Calculations with PBE in VASP provided the densities of the 17 crystals of space group P4/nmm in the table. Mean atomic masses were computed from the formula of each crystal and are not results of the calculations.

<table>
<tr><th>crystal</th><th>mean atomic mass (u)</th><th>density (g/cm³)</th></tr>
<tr><td>GaReSi</td><td>94.67</td><td>11.3</td></tr>
<tr><td>TiTl</td><td>126.12</td><td>9.3</td></tr>
<tr><td>Zr2PbO</td><td>101.41</td><td>8.8</td></tr>
<tr><td>InPbN</td><td>112.01</td><td>8.5</td></tr>
<tr><td>SnPb2O3</td><td>96.85</td><td>7.4</td></tr>
<tr><td>BiBrO</td><td>101.63</td><td>7.2</td></tr>
<tr><td>WO3</td><td>57.96</td><td>6.7</td></tr>
<tr><td>Sn3Se2</td><td>102.81</td><td>6.3</td></tr>
<tr><td>LaCoPO</td><td>61.20</td><td>6.1</td></tr>
<tr><td>ScPdSe</td><td>76.78</td><td>6.1</td></tr>
<tr><td>Sn3O2</td><td>77.63</td><td>6.1</td></tr>
<tr><td>ZrTiN</td><td>51.03</td><td>6.0</td></tr>
<tr><td>ZrF</td><td>55.11</td><td>5.9</td></tr>
<tr><td>ZrH</td><td>46.12</td><td>5.8</td></tr>
<tr><td>Ti2C</td><td>35.91</td><td>5.1</td></tr>
<tr><td>Mg2Zn3O</td><td>43.46</td><td>5.0</td></tr>
<tr><td>BeSe2</td><td>55.65</td><td>3.5</td></tr>
</table>

A higher density is mostly accompanied by a higher mean atomic mass in this table. GaReSi and Sn3Se2 do not follow this trend. GaReSi has the higher density (11.3 g/cm³ against 6.3 g/cm³), but its mean atomic mass is lower (94.67 u against 102.81 u). The heavier atoms of Sn3Se2 do not make it denser than GaReSi, because its volume per atom of 27.2 Å³ is sufficiently larger than the 14.0 Å³ of GaReSi. The mean density is 5.3 g/cm³ over the 3 entries that contain selenium and 7.1 g/cm³ over all other entries.